On the volume per atom and density of crystals that contain bismuth

The table below lists the volume per atom and density of 15 crystals that contain bismuth, which I calculated with PET-OMat-S+D3(BJ) in UPET 0.3.1. The column with the mean atomic mass needs no calculation, since the formula already fixes it. Calculations of this kind leave open whether each of these crystals can be made. A few exist only on paper.

```
crystal                    mean atomic mass (u)  volume per atom (Å³)  density (g/cm³)
Al12BiSb2As3P6 (P1)                       49.45                  23.0             3.56
AlBiO3 (cubic perovskite)                 56.79                  10.6             8.86
ScSn2BiO6 (Imm2)                          58.73                  15.0             6.50
Ca3BiCl3 (Pm-3m)                          62.22                  30.4             3.40
BiFeO3 (R3c)                              62.56                  12.6             8.26
Be2BiI (P3m1)                             88.48                  25.2             5.83
CaMg2Bi2 (P-3m1)                         101.33                  29.3             5.74
BiSbTeSeS (Cm)                           113.87                  28.6             6.62
Bi2TeS2 (R-3m)                           121.94                  28.0             7.23
Bi2SbAsTe3Se3 (Pm)                       123.44                  28.9             7.10
BiAsTe2Se (R3m)                          123.61                  28.6             7.18
BiSb3Te5Se (Cm)                          129.12                  31.3             6.86
Bi2Se3 (Pnma)                            130.97                  27.3             7.97
MnBi2Te4 (R-3m)                          140.47                  30.7             7.61
Bi4Sb2Te9 (C2/m)                         148.52                  33.3             7.40
```

As a rough rule, the larger the volume per atom, the higher the mean atomic mass, with some exceptions. Compare Ca3BiCl3 and Bi2Se3. The volume per atom is 30.4 Å³ for Ca3BiCl3 and 27.3 Å³ for Bi2Se3, the mean atomic mass 62.22 u and 130.97 u. Here the crystal with the larger volume per atom has the lower mean atomic mass, contrary to the trend. With 30.4 Å³ and 30.7 Å³, Ca3BiCl3 and MnBi2Te4 are almost equal in volume per atom. Their mean atomic mass, however, is 62.22 u and 140.47 u. The volume per atom ranges from 10.6 Å³ for AlBiO3 up to 33.3 Å³ for Bi4Sb2Te9.